Collected below are the minimum direct gap, density and shear modulus of 16 crystals of two elements, obtained from rVV10 calculations carried out with the unnamed plane-wave code.

\begin{tabular}{lrrrr}
\hline
crystal & structure & minimum direct gap (eV) & density (g/cm³) & shear modulus (GPa) \\
\hline
GeP & C2/m & 0.40 & 3.90 & 27.60 \\
SnS2 & P4\_2/nmc & 0.60 & 3.85 & 14.05 \\
ZrSe2 & P2\_1/c & 0.75 & 5.67 & 27.78 \\
HgI2 & P4\_2/nmc & 0.78 & 6.13 & 5.20 \\
ZrSe2 & Pca2\_1 & 0.85 & 5.74 & 30.69 \\
GeTe & R3m & 0.88 & 5.66 & 21.29 \\
Te2C & Pa-3 & 1.15 & 4.26 & 3.34 \\
GaN & zinc blende & 1.36 & 5.82 & 101.64 \\
CdI2 & P4\_2/nmc & 1.69 & 4.95 & 6.09 \\
Se2C & Cmce & 1.75 & 3.39 & 3.49 \\
CdI2 & P6\_3mc & 2.06 & 5.55 & 8.87 \\
AlN & P-6m2 & 2.06 & 2.65 & 48.68 \\
CdI2 & P3m1 & 2.08 & 5.55 & 8.79 \\
MgI2 & P4\_2/nmc & 2.94 & 3.87 & 6.32 \\
MgO & rock salt & 4.47 & 3.48 & 118.66 \\
CO2 & Pa-3 & 6.49 & 1.75 & 4.81 \\
\hline
\end{tabular}

Of the crystals listed, MgO has the highest shear modulus, at 118.66 GPa, and Te2C the lowest, at 3.34 GPa. The density gives little indication of the shear modulus here. Consider ZrSe2 (Pca2_1) and GaN. Their density is practically the same, 5.74 g/cm³ against 5.82 g/cm³, but their shear modulus is not, at 30.69 GPa against 101.64 GPa.